# Calculated volume per atom and formation energy for crystals of space group P4mm

This file covers 9 crystals of space group P4mm. Their volume per atom and formation energy are results of calculations with PET-OMat-S+D3(BJ) in UPET, not measured values. Mean atomic masses are derived from the formulas and do not depend on the calculations.

| crystal | mean atomic mass (u) | volume per atom (Å³) | formation energy (eV/atom) |
|---|---|---|---|
| YScAl2N4 | 30.48 | 10.91 | −1.5095 |
| YScGa2N4 | 41.17 | 11.47 | −1.0253 |
| YScIn2N4 | 52.44 | 12.83 | −0.9239 |
| BaMg2AsP | 58.37 | 28.36 | −0.8325 |
| BaCd2AsP | 93.61 | 29.47 | −0.4479 |
| BaCa2AsP | 64.68 | 35.33 | −1.0021 |
| BaSr2AsP | 83.69 | 40.12 | −0.8736 |
| CsSrICl2 | 83.67 | 41.96 | −2.3659 |
| CsTlICl | 124.91 | 45.36 | −1.5176 |

CsTlICl shows the largest volume per atom in the set, 45.36 Å³, while YScAl2N4 shows the smallest, 10.91 Å³. A higher mean atomic mass goes, for most of the crystals, with a larger volume per atom. The tendency does not hold for BaCd2AsP and CsSrICl2. Although the mean atomic mass of BaCd2AsP is higher (93.61 u compared with 83.67 u), its volume per atom, 29.47 Å³, is smaller than that of CsSrICl2, 41.96 Å³. These calculations do not indicate which of the crystals can actually be made. Some of the entries exist only on paper.